### Bulk modulus and mean nearest-neighbour distance of crystals of four elements

Using SevenNet 0.13.0 with SevenNet-l3i5, we calculated the bulk modulus and mean nearest-neighbour distance of 9 crystals of four elements. The table summarises these values.

| crystal | bulk modulus (GPa) | mean nearest-neighbour distance (Å) |
|---|---|---|
| Ba6GaBiO2 (P4/mmm) | 29 | 2.99 |
| MgZn7Cd2Te10 (Pm) | 40 | 2.71 |
| Ge8Te3Se2S3 (C2/m) | 36 | 2.69 |
| Fe4CoNiPt2 (Pmmm) | 185 | 2.49 |
| Ba2SrZr3O9 (Pmm2) | 143 | 2.26 |
| TaNbAg2O6 (R-3) | 167 | 2.10 |
| MgZnGa4O8 (F-43m) | 164 | 2.00 |
| LaTiAsO6 (P312) | 136 | 1.94 |
| ScAl2GaO6 (R3) | 200 | 1.92 |

- Crystals with a higher bulk modulus mostly have a smaller mean nearest-neighbour distance, although this is a tendency rather than a strict rule.
- Compare Fe4CoNiPt2 with LaTiAsO6. Although the bulk modulus of Fe4CoNiPt2 (185 GPa) is higher than that of LaTiAsO6 (136 GPa), the mean nearest-neighbour distance of Fe4CoNiPt2 (2.49 Å) is larger than that of LaTiAsO6 (1.94 Å).
- The bulk modulus ranges from 29 GPa for Ba6GaBiO2 up to 200 GPa for ScAl2GaO6.